**Calculated formation energy and band gap for crystals of space group R3**

This file holds formation energy and band gap for 8 crystals of space group R3. The values come from PBEsol calculations run in Quantum ESPRESSO.

| crystal | formation energy (eV/atom) | band gap (eV) |
|---|---|---|
| LiHf2InO6 | -2.857 | 4.0 |
| Ti2MnSnO6 | -2.345 | 1.2 |
| K2NbBiO6 | -1.851 | 1.3 |
| AlCuSn2O6 | -1.718 | 0.0 |
| In2GeSnO6 | -1.477 | 1.4 |
| Mg4SiGe3Se12 | -0.525 | 0.2 |
| Mn3MoGe4 | -0.152 | 0.0 |
| InAu4Sn | -0.101 | 0.0 |

Crystals with a larger band gap mostly have a lower formation energy. There are exceptions. The trend does not hold for In2GeSnO6 and Ti2MnSnO6. Band gap: 1.4 eV for In2GeSnO6, 1.2 eV for Ti2MnSnO6. Formation energy: -1.477 eV/atom for In2GeSnO6, -2.345 eV/atom for Ti2MnSnO6. So In2GeSnO6 has the larger band gap, but its formation energy is higher. Of the crystals listed, 5 contain oxygen. On average their band gap is 1.6 eV. The other crystals average 0.1 eV.